**Crystals of space group Pm that contain tellurium: calculated band gap and volume per atom**

We calculated the band gap and volume per atom of 8 crystals of space group Pm that contain tellurium with PBEsol in the unnamed code. The table gives the values.

| crystal | band gap (eV) | volume per atom (Å³) |
|---|---|---|
| Pb2TeS | 0.40 | 30.9 |
| Sn2Pb6Te3Se5 | 0.00 | 29.8 |
| Fe2Te3Se | 0.00 | 19.3 |
| AlCd2AgTe4 | 0.23 | 32.1 |
| MgZnCd2Te4 | 1.05 | 32.3 |
| Sn2TeS | 0.00 | 29.1 |
| Ge2TeS | 0.00 | 24.0 |
| Mg5CdTe6 | 1.93 | 33.5 |

Across the table, the band gap was generally larger for crystals whose volume per atom was larger. The tendency did not hold for AlCd2AgTe4 and Pb2TeS. Although the volume per atom of AlCd2AgTe4 was larger (32.1 Å³, compared with 30.9 Å³), its band gap came out smaller (0.23 eV, compared with 0.40 eV). The volume per atom ranged from 19.3 Å³ for Fe2Te3Se to 33.5 Å³ for Mg5CdTe6, so these two crystals had the smallest and the largest volume per atom in the set. For Ge2TeS 24.0 Å³, Sn2TeS 29.1 Å³, Pb2TeS 30.9 Å³, which differed only in one element taken from further down the same group, the volume per atom rose at each step. With a volume per atom of 32.1 Å³ for AlCd2AgTe4 and 32.3 Å³ for MgZnCd2Te4, the two crystals were close in volume per atom, yet their band gap came out clearly apart, at 0.23 eV and 1.05 eV.